The following bulk modulus, elastic constant C44, volume per atom and Poisson's ratio values were obtained from VASP 6.6.1 calculations with r2SCAN+D3(BJ). The set comprised 10 crystals that contain arsenic.

\begin{tabular}{lrrrr}
\hline
crystal & bulk modulus (GPa) & C44 (GPa) & volume per atom (Å³) & Poisson's ratio \\
\hline
AlAs (Pa-3) & 76.6 & 52.80 & 20.8 & 0.2266 \\
MgSiAs2 (I-42d) & 68.6 & 48.38 & 23.0 & 0.2963 \\
Al2SbAs (P-4m2) & 66.9 & 48.55 & 25.7 & 0.2602 \\
GaInAs2 (P3m1) & 64.0 & 29.18 & 25.2 & 0.2688 \\
MgGeAs2 (I-42d) & 63.0 & 42.87 & 24.3 & 0.2969 \\
InAs (wurtzite) & 59.4 & 23.29 & 28.1 & 0.2928 \\
CdSnAs2 (I-42d) & 58.4 & 35.29 & 27.9 & 0.3081 \\
MgSnAs2 (I-42d) & 56.3 & 35.76 & 27.2 & 0.3057 \\
In2SbAs (P-4m2) & 51.7 & 31.80 & 31.3 & 0.2963 \\
As2O3 (Fd-3m) & 14.4 & 13.91 & 16.2 & 0.1827 \\
\hline
\end{tabular}

A higher bulk modulus mostly went together with a higher elastic constant C44. The trend did not hold for GaInAs2 compared with MgSnAs2. Although GaInAs2 had the higher bulk modulus (64.0 GPa versus 56.3 GPa), its elastic constant C44 (29.18 GPa) was lower than that of MgSnAs2 (35.76 GPa).